Results for crystals of space group Pm that contain boron: band gap, volume per atom and density

The band gap, volume per atom and density of 6 crystals of space group Pm that contain boron were computed with GPAW, using r2SCAN, and are shown in the following table.

| crystal | band gap (eV) | volume per atom (Å³) | density (g/cm³) |
|---|---|---|---|
| Fe3CoB4 | 0.000 | 8.02 | 6.98 |
| FeCoNi2B4 | 0.000 | 7.77 | 7.35 |
| Sc2AlBN4 | 0.697 | 9.99 | 3.82 |
| B12BiSb2As3P6 | 0.704 | 13.75 | 5.00 |
| B2SbAs | 0.877 | 15.82 | 5.73 |
| B2AsP | 1.274 | 12.68 | 4.18 |

There is a tendency for the volume per atom to be larger when the band gap is larger. One exception is B2AsP. Its band gap is larger than that of B12BiSb2As3P6 (1.274 eV against 0.704 eV), and still its volume per atom, at 12.68 Å³, is smaller than that of B12BiSb2As3P6, at 13.75 Å³. Two crystals of nearly equal band gap, Sc2AlBN4 at 0.697 eV and B12BiSb2As3P6 at 0.704 eV, have a clearly different volume per atom, namely 9.99 Å³ and 13.75 Å³. The mean band gap is 0.952 eV for the 3 crystals that contain arsenic and 0.232 eV for all others.